### Results for films that contain molybdenum: density of states near the Fermi level and work function

The following values are calculated, not measured: density of states near the Fermi level and work function for 8 films that contain molybdenum, obtained with PBE in SIESTA 5.4.2. The geometries used here come from an earlier relaxation with LDA.

```
crystal         crystal structure                     film  DOS within 0.2 eV of the Fermi level (states/eV per atom)  work function (eV)
Nb2W3Mo2(100)                C2/m                    4.9 Å                                                       1.36               3.396
TiTaWMo(010)                 Cmm2                    6.8 Å                                                       1.23               4.418
TiTaNbMo3(010)               Cmm2                    4.5 Å                                                       1.05               4.196
Ti3Mo2Si5(010)                  –  10 Å, Mo at the surface                                                       0.88               4.017
NbMo5(010)                   Cmmm                   20.0 Å                                                       0.65               4.235
Nb2W2Mo(100)                 C2/m                   12.9 Å                                                       0.61               3.104
WMoN2(11-20)                 P3m1                    5.6 Å                                                       0.54               4.044
TiMoN2(10-10)               P-3m1                    4.9 Å                                                       0.51               3.927
```

I see no clear relation between the work function and the density of states near the Fermi level in this table. The density of states near the Fermi level ranges from 0.51 states/eV per atom for TiMoN2(10-10) to 1.36 states/eV per atom for Nb2W3Mo2(100).